# Band gap, formation energy and density of crystals that contain calcium

The table gives the band gap, formation energy and density calculated for 12 crystals that contain calcium. The calculations were performed with VASP at the PBE level.

```
crystal,band gap (eV),formation energy (eV/atom),density (g/cm³)
CaIn2C2 (P2/m),0.00,0.8402,5.276
Ca9Ge2SnO3 (P-3m1),0.00,-1.5864,3.412
CaNi2O4 (I4_1/a),0.35,-1.3884,4.499
K5SrCaP3 (I-4m2),0.46,-0.5050,2.082
CaMgAsBr (Pmm2),1.01,-1.0608,2.717
CaCdAsI (Pmm2),1.08,-0.7662,3.693
CaMg2As2 (P-3m1),1.26,-0.9462,3.340
CaPdF6 (R-3),2.06,-2.3138,3.497
CaPtB2O6 (R-3),2.20,-2.0584,5.337
Ca2GeO4 (Pbam),2.65,-2.4543,4.202
CaSc2TiO6 (R3),3.40,-3.2991,3.741
CaMg3F8 (Pm-3m),6.09,-3.4842,3.257
```

A tendency for the formation energy to be lower in crystals whose band gap is larger can be seen in the table. An exception is found for CaCdAsI and Ca9Ge2SnO3. The band gap of CaCdAsI is larger (1.08 eV against 0.00 eV), yet its formation energy is higher (-0.7662 eV/atom against -1.5864 eV/atom). The lowest formation energy is obtained for CaMg3F8, with -3.4842 eV/atom, and the highest for CaIn2C2, with 0.8402 eV/atom.